Each row holds one of 9 sheets that contain selenium, together with its work function and mean nearest-neighbour distance. The values come from PBEsol calculations run in GPAW 26.7.0.

```
crystal     work function (eV)  mean nearest-neighbour distance (Å)
HfTeSe                    4.84                               2.7226
Zr2TeSe2S                 5.06                               2.6365
SrSbSe2F                  4.83                               2.5743
NbW3Se8                   5.32                               2.5305
TaSnSe2S2                 5.36                               2.5184
GeSeS                     5.66                               2.4643
CrSe2                     5.39                               2.4552
Ti3Se4S2                  5.41                               2.4539
CrMoGe2Se6                5.08                               2.4260
```

Sorting by work function brings out a trend: the mean nearest-neighbour distance is mostly smaller where the work function is larger, even if not in every case. One exception is GeSeS: its work function is larger than that of CrMoGe2Se6 (5.66 eV against 5.08 eV), yet its mean nearest-neighbour distance is larger, at 2.4643 Å against 2.4260 Å.